### Point defects in crystals that contain lanthanum, gap between filled and empty levels and outward shift of the neighbours

For 9 point defects in crystals that contain lanthanum, the table gives the gap between filled and empty levels and outward shift of the neighbours as calculated with PBEsol in Quantum ESPRESSO 7.5.

\begin{tabular}{lrrrr}
\hline
crystal & crystal structure & defect & gap between filled and empty levels (eV) & mean outward shift of neighbours (Å) \\
\hline
La4Se3O4 & Amm2 & Se vacancy (5-fold site), cell of 32 atoms & 1.11 & -1.25 \\
LaIO & P4/nmm & O vacancy, cell of 23 atoms & 0.83 & 0.07 \\
LaNbO4 & C2/c & O vacancy (4-fold site), cell of 23 atoms & 0.82 & 0.04 \\
La2TaNbO8 & P2 & O vacancy (site 4 of 4), cell of 23 atoms & 0.66 & -0.14 \\
La2O3 & P-3m1 & O vacancy (4-fold site), +1.5\% biaxial strain in the (0001) plane, cell of 29 atoms & 0.39 & 0.08 \\
LaBN2 & P-1 & B vacancy (site 1 of 3), cell of 23 atoms & 0.10 & -0.13 \\
LaYTa2O8 & C2 & Y-on-Ta antisite (site 1 of 2), cell of 24 atoms & 0.00 & 0.26 \\
LaY3N4 & Cmmm & La vacancy, cell of 31 atoms & 0.00 & 0.16 \\
LaAlO3 & Imma & La vacancy, cell of 39 atoms & 0.00 & 0.09 \\
\hline
\end{tabular}

The largest outward shift of the neighbours belongs to the Y-on-Ta antisite in LaYTa2O8 (0.26 Å), the smallest outward shift of the neighbours to the Se vacancy in La4Se3O4 (-1.25 Å). Crystals with a larger gap between filled and empty levels mostly have a smaller outward shift of the neighbours. Compare the O vacancy in LaIO with the O vacancy in La2TaNbO8: the gap between filled and empty levels is 0.83 eV and 0.66 eV, so the O vacancy in LaIO has the larger gap between filled and empty levels. The outward shift of the neighbours of the O vacancy in LaIO (0.07 Å) is nevertheless larger than that of the O vacancy in La2TaNbO8 (-0.14 Å).